# Mean nearest-neighbour distance, formation energy and maximum zone-centre phonon frequency without LO shift across crystals that contain iron

This entry collects mean nearest-neighbour distance, formation energy and maximum zone-centre phonon frequency without LO shift of 11 crystals that contain iron. We calculated everything with PET-OMat-S, using UPET. The mean atomic mass doesn't depend on the calculations at all. It follows from the formula. Keep in mind that these calculations say nothing about whether every crystal here can actually be made. Some exist only on paper.

```
crystal             mean nearest-neighbour distance (Å)  mean atomic mass (u)  formation energy (eV/atom)  max. phonon at Γ, no LO shift (cm⁻¹)
CrFePd2P2 (P-62m)                                2.4057                    64                       −0.29                                 396.5
Fe3Ni8Pt (Pmmm)                                  2.5027                    69                       −0.11                                 269.9
MnFe2Ni4Pd (Pmmm)                                2.5011                    63                       −0.05                                 273.9
MnFeNi4Pd2 (P-4m2)                               2.5816                    70                       −0.10                                 255.4
Mn2Fe2Ni3Pt (Amm2)                               2.5316                    74                       −0.08                                 283.2
FePtB2 (Imma)                                    2.0243                    68                       −0.08                                 672.3
FeCo2Pt3 (C2/m)                                  2.6627                   126                       −0.15                                 228.4
FeTe2 (Pnnm)                                     2.5532                   104                       −0.18                                 257.3
FeS2 (Pa-3)                                      2.2109                    40                       −0.52                                 428.1
TlFe3S3 (P6_3/m)                                 2.4456                    67                       −0.37                                 319.7
Fe2PdRu (Pmmm)                                   2.5591                    80                        0.11                                 224.4
```

Mean nearest-neighbour distance and maximum zone-centre phonon frequency without LO shift tend to move in opposite directions here: where the mean nearest-neighbour distance is larger, the maximum zone-centre phonon frequency without LO shift is mostly lower. Compare MnFeNi4Pd2 with Fe2PdRu: mean nearest-neighbour distance is 2.5816 Å and 2.5591 Å, maximum zone-centre phonon frequency without LO shift is 255.4 cm⁻¹ and 224.4 cm⁻¹. So MnFeNi4Pd2 has the larger mean nearest-neighbour distance but the higher maximum zone-centre phonon frequency without LO shift. The maximum zone-centre phonon frequency without LO shift runs from 224.4 cm⁻¹ for Fe2PdRu up to 672.3 cm⁻¹ for FePtB2.